**Calculated volume per atom and density of crystals that contain rhodium**

Using SIESTA with optB88-vdW, volume per atom and density were computed for 17 crystals that contain rhodium, and these values make up the table below. Unlike the other columns, the mean atomic mass comes from the chemical formula, not from the calculations.

\begin{tabular}{lrrrr}
\hline
crystal & structure & volume per atom (Å³) & mean atomic mass (u) & density (g/cm³) \\
\hline
RhO2 & rutile & 10.7 & 45 & 6.987 \\
Rh2O3 & R-3c & 10.9 & 51 & 7.738 \\
Rh2B & Pnnm & 12.3 & 72 & 9.753 \\
Al4Ni3Rh & P4/mmm & 12.7 & 48 & 6.337 \\
Li2GaRh & F-43m & 13.6 & 47 & 5.694 \\
Al2RhIr & Heusler & 13.8 & 87 & 10.489 \\
RhRu & R-3m & 14.0 & 102 & 12.054 \\
PtRh & P4/mmm & 15.0 & 149 & 16.518 \\
Ba3NbRhO7 & I4mm & 15.2 & 60 & 6.557 \\
Ba3TaRhO7 & I4mm & 15.2 & 67 & 7.330 \\
Ba3RhSbO7 & I4mm & 15.6 & 62 & 6.631 \\
ScRhS & half-Heusler & 17.6 & 60 & 5.666 \\
ScRhSe & half-Heusler & 19.2 & 76 & 6.549 \\
TiRhSb & half-Heusler & 19.5 & 91 & 7.721 \\
Rh3Pb2S2 & R-3m & 19.9 & 112 & 9.370 \\
In2Rh & I4/mcm & 20.8 & 111 & 8.858 \\
RhPb & P6/mmm & 22.1 & 155 & 11.649 \\
\hline
\end{tabular}

- The density ranges from 5.666 g/cm³ for ScRhS up to 16.518 g/cm³ for PtRh.
- If the rows are compared pairwise, the one with the higher density usually also has the higher mean atomic mass.
- Rh2O3 runs against this trend. Its density is higher than that of ScRhSe (7.738 g/cm³ against 6.549 g/cm³), yet its mean atomic mass is lower (51 u against 76 u).
- Density is the mean atomic mass divided by the volume per atom. For ScRhSe the volume per atom is 19.2 Å³, against 10.9 Å³ for Rh2O3, which is enough to make ScRhSe the less dense crystal even though its atoms are heavier.